Calculated effective electron mass and band gap for crystals that contain indium

We ran r2SCAN calculations in VASP 6.6.1 for 17 crystals that contain indium. The table shows the resulting effective electron mass and band gap. Calculations of this kind do not show whether all of these crystals can be made. Some of them exist only on paper.

| crystal | electron mass (mₑ) | band gap (eV) |
|---|---|---|
| InAsO4 (P3_121) | 0.38 | 3.081 |
| La2ScInO6 (Fm-3m) | 0.78 | 2.978 |
| LiInSnO4 (Pmc2_1) | 0.30 | 2.737 |
| Sc3InN4 (Pmm2) | 0.77 | 1.773 |
| CsInCl2 (Cmcm) | 0.78 | 1.743 |
| Al2InAs3 (Imm2) | 0.10 | 1.627 |
| YAl2InN4 (Pmmm) | 0.18 | 1.469 |
| Al5GaIn2As8 (Imm2) | 0.14 | 1.141 |
| GaIn5P6 (P-4m2) | 0.09 | 1.112 |
| NaInTe2 (I4/mcm) | 0.25 | 1.010 |
| AlGa2InAs4 (P-4m2) | 0.06 | 0.871 |
| In6AsP5 (Cm) | 0.06 | 0.841 |
| YIn5N6 (P-3m1) | 0.12 | 0.821 |
| In5AsP4 (Cm) | 0.06 | 0.809 |
| Ba3In2Se3O3 (Imm2) | 0.41 | 0.778 |
| AlGa7In4As6P6 (P1) | 0.10 | 0.754 |
| AlGa2In2Sb5 (C222_1) | 0.03 | 0.382 |

A larger band gap mostly goes with a larger effective electron mass here. The tendency does not hold for Al2InAs3 compared with Ba3In2Se3O3. Al2InAs3 has the larger band gap, 1.627 eV against 0.778 eV. Its effective electron mass of 0.10 mₑ is still smaller than the 0.41 mₑ of Ba3In2Se3O3. The band gap ranges from 0.382 eV for AlGa2In2Sb5 to 3.081 eV for InAsO4. 4 crystals in the table contain oxygen. Their mean band gap is 2.393 eV, compared with 1.104 eV for the remaining ones.